**Density and volume per atom of crystals that contain platinum from calculation**

Below are the calculated density and volume per atom of 13 crystals that contain platinum. All values come from MACE-MPA-0 calculations in MACE 0.3.16.

```
crystal    structure  density (g/cm³)  volume per atom (Å³)
PtIrRuW         Pmm2            18.91                 14.76
FePt6Si       P4/mmm            17.45                 14.92
CuPt2         I4/mmm            17.36                 14.46
PtRu          P4/mmm            16.80                 14.63
Pt2Ge       P6_3/mmc            16.35                 15.66
LiMgPt4          P-6            14.78                 15.19
Cu2Pt          P-3m1            13.20                 13.51
Ga3Pt2         P-3m1            11.90                 16.73
Mn2PdPt         Pmmm            11.28                 15.14
La3Pt3As4      I-43d             9.42                 22.95
Zr4ZnPt         C2/m             8.58                 20.17
LiMgPtSn       F-43m             8.39                 17.08
PtSnTe4         P2/m             8.06                 28.30
```

Among these crystals, the density is highest for PtIrRuW, at 18.91 g/cm³, and lowest for PtSnTe4, at 8.06 g/cm³. In general, the volume per atom is smaller where the density is higher. FePt6Si does not follow this tendency: its density is higher than that of Cu2Pt (17.45 g/cm³ compared with 13.20 g/cm³), yet its volume per atom is larger (14.92 Å³ compared with 13.51 Å³). The higher density of FePt6Si comes from its mean atomic mass of 156.8 u, compared with 107.4 u for Cu2Pt. This outweighs its larger volume per atom.